**Tabulated maximum shift of a host atom, defect formation energy and outward shift of the neighbours of point defects in crystals that contain zinc**

This memo reports the maximum shift of a host atom, defect formation energy and outward shift of the neighbours of 8 point defects in crystals that contain zinc. All values were calculated with r2SCAN using VASP.

| crystal | crystal structure | defect | max. shift of a host atom (Å) | defect formation energy (eV) | mean outward shift of neighbours (Å) |
|---|---|---|---|---|---|
| ZnCdO2 | P3m1 | Cd-on-Zn antisite (site 2 of 2), cell of 32 atoms | 0.185 | 0.882 | 0.2 |
| ZnCd5Se4S2 | P3m1 | Se-on-S antisite (site 2 of 2), cell of 36 atoms | 0.089 | 0.104 | 0.1 |
| ZnAg3 | P6_3/mmc | Ag-on-Zn antisite, cell of 24 atoms | 0.030 | 0.066 | 0.0 |
| MgZnAg6 | P4/mmm | Zn-on-Mg antisite, cell of 32 atoms | 0.045 | 0.522 | 0.0 |
| Zn5HgTe6 | P3m1 | Zn-on-Te antisite (site 3 of 6), cell of 36 atoms | 0.095 | 3.839 | -0.1 |
| ZnSb2O4 | P4_2/mbc | O vacancy (next to 1 Sb and 2 Zn), cell of 27 atoms | 0.299 | 4.090 | -0.1 |
| Ba2ZnGe2O7 | P-42_1m | O vacancy (next to 1 Ge), cell of 23 atoms | 0.140 | 3.622 | -0.1 |
| ZnCd5Se3S3 | P3m1 | Cd vacancy (site 1 of 5), cell of 35 atoms | 0.284 | 4.152 | -0.1 |

The maximum shift of a host atom ranges from 0.030 Å for the Ag-on-Zn antisite in ZnAg3 to 0.299 Å for the O vacancy in ZnSb2O4. In general, crystals with a higher defect formation energy also have a larger maximum shift of a host atom, although the relation is not strict. The tendency is not followed by the Zn-on-Te antisite in Zn5HgTe6 and the Cd-on-Zn antisite in ZnCdO2. Here the Zn-on-Te antisite in Zn5HgTe6 has the higher defect formation energy, 3.839 eV compared with 0.882 eV, while its maximum shift of a host atom of 0.095 Å is smaller than the value of 0.185 Å for the Cd-on-Zn antisite in ZnCdO2. Averaged over the 3 crystals that contain oxygen, the maximum shift of a host atom is 0.208 Å. For the others, the average is 0.109 Å. Only neutral defects are considered here. Atoms added or removed are exchanged with the pure elements.